# Computed values for crystals that contain tantalum: formation energy and density

This table gives 7 crystals that contain tantalum and their formation energy and density. All values come from PBEsol calculations run in GPAW.

```json
[
  {"crystal": "Ta2NbW2C5", "structure": "C2/m", "formation energy (eV/atom)": -0.339, "density (g/cm³)": 13.743},
  {"crystal": "Ta2Si3Ge", "structure": "Amm2", "formation energy (eV/atom)": -0.435, "density (g/cm³)": 9.682},
  {"crystal": "Ta2AlC", "structure": "R-3m", "formation energy (eV/atom)": -0.456, "density (g/cm³)": 11.519},
  {"crystal": "YTaGe2", "structure": "Pmc2_1", "formation energy (eV/atom)": -0.483, "density (g/cm³)": 9.290},
  {"crystal": "TaV3B4", "structure": "P-1", "formation energy (eV/atom)": -0.843, "density (g/cm³)": 8.209},
  {"crystal": "TaSnPb2O6", "structure": "P4/mmm", "formation energy (eV/atom)": -1.743, "density (g/cm³)": 9.875},
  {"crystal": "Y2Ta2O9", "structure": "C2/m", "formation energy (eV/atom)": -2.854, "density (g/cm³)": 6.394}
]
```

Of the crystals in the table, Ta2NbW2C5 has the highest formation energy, at −0.339 eV/atom. Y2Ta2O9 has the lowest, at −2.854 eV/atom. Crystals with a higher density mostly have a higher formation energy as well. Compare TaSnPb2O6 and YTaGe2. The density is 9.875 g/cm³ for TaSnPb2O6 and 9.290 g/cm³ for YTaGe2. The formation energy is −1.743 eV/atom for TaSnPb2O6 and −0.483 eV/atom for YTaGe2. So TaSnPb2O6 has the higher density but the lower formation energy. Ta2Si3Ge and TaSnPb2O6 have nearly the same density, 9.682 g/cm³ and 9.875 g/cm³. Their formation energy differs clearly, at −0.435 eV/atom and −1.743 eV/atom.